The table lists the surface energy, electron affinity, ionisation energy and minimum direct gap of 10 films with (110) faces, calculated with PBEsol in the unnamed code.

```
crystal,crystal structure,film,surface energy (J/m²),electron affinity (eV),ionisation energy (eV),minimum direct gap (eV)
AgGaS2(110),I-42d,10.0 Å,0.43,4.310,5.967,1.7
HgTe(110),zinc blende,9.3 Å,0.17,4.260,4.885,0.6
Pb5Te4Se(110),I4/mmm,9.6 Å,0.22,3.849,4.507,0.7
LiGe2N3(110),Cmc2_1,14.3 Å,1.45,3.238,5.764,2.6
Pb2SeS(110),P4mm,9.2 Å,0.30,3.741,4.465,0.7
TiO2(110),I4_1/amd,9.3 Å,1.28,4.464,6.739,2.3
CuI(110),zinc blende,12.6 Å,0.16,3.072,4.626,1.6
MgO(110),rock salt,16.4 Å,2.33,2.485,4.676,2.2
CdF2(110),fluorite,15.2 Å,0.58,4.579,7.369,3.0
ZnMoO4(110),P2/c,3.6 Å,0.60,4.446,7.629,3.2
```

At the upper end of the range of surface energy lies MgO(110) with 2.33 J/m². At the lower end lies CuI(110) with 0.16 J/m². For most crystals in the table, a larger minimum direct gap is accompanied by a higher surface energy. An exception to this tendency is CdF2(110): its minimum direct gap is larger than that of MgO(110) (3.0 eV against 2.2 eV), yet its surface energy is lower (0.58 J/m² against 2.33 J/m²). Averaged over the 3 crystals that contain oxygen, the surface energy is 1.40 J/m². For the other crystals the average is 0.47 J/m².